Computed volume per atom and Fermi velocity in crystals of space group P3m1

The table below lists the volume per atom and Fermi velocity of 9 crystals of space group P3m1, which I calculated with r2SCAN in VASP 6.6.1.

| crystal | volume per atom (Å³) | mean Fermi velocity (×10⁵ m/s) |
|---|---|---|
| MgGeSb2 | 31.965 | 3.22 |
| InAuSb2 | 31.670 | 6.53 |
| V2GeSn | 19.119 | 3.67 |
| NbGeSnC | 18.576 | 3.93 |
| TiAl2Ag | 16.410 | 2.43 |
| ZrNbC | 15.452 | 2.84 |
| TiTaN2 | 12.559 | 2.78 |
| AlWN2 | 11.091 | 2.40 |
| NbCrCN | 9.677 | 2.69 |

Crystals with a larger volume per atom mostly had a higher Fermi velocity as well. MgGeSb2 and NbGeSnC did not fit this. The volume per atom of MgGeSb2 was larger (31.965 Å³ against 18.576 Å³), but its Fermi velocity was lower, 3.22 ×10⁵ m/s against 3.93 ×10⁵ m/s.